Mean nearest-neighbour distance, band gap and formation energy of crystals that contain oxygen

These 12 crystals that contain oxygen are listed with their mean nearest-neighbour distance, band gap and formation energy, which we calculated with LDA in GPAW 26.7.0. The formula alone gives the mean atomic mass. It does not depend on the calculations.

```
crystal,mean nearest-neighbour distance (Å),mean atomic mass (u),band gap (eV),formation energy (eV/atom)
BaSrHf2O6 (Amm2),2.209,68,3.57,-3.6963
WO2 (rutile),1.944,72,0.00,-2.3173
BaSrTiSnO6 (Pmmm),2.126,49,2.87,-3.0382
YGaO3 (I4/mcm),2.010,41,3.45,-2.9754
Lu4O (Pm-3m),2.519,143,0.00,-1.2245
Hf3GeO8 (P-43m),1.945,61,4.33,-3.4388
LuMgAlO4 (I4mm),1.845,41,1.72,-2.7434
Hf2GeSnO8 (Pm),1.944,56,2.81,-2.8223
AuO2 (fluorite),2.211,76,0.00,0.2440
BaSrPb2O6 (P4/mmm),2.267,74,0.00,-1.9813
Ba2TiPbO6 (Fm-3m),2.154,63,1.85,-2.7595
Ba4TiSnO8 (C2/m),2.178,60,2.86,-3.0160
```

- Sort by mean nearest-neighbour distance and the mean atomic mass mostly climbs along, though a few crystals step out of line.
- Take Ba4TiSnO8 and WO2: the mean nearest-neighbour distance is larger for Ba4TiSnO8 (2.178 Å against 1.944 Å), but the mean atomic mass is lower (60 u against 72 u).
- The mean nearest-neighbour distance spans from LuMgAlO4, at 1.845 Å, to Lu4O, at 2.519 Å.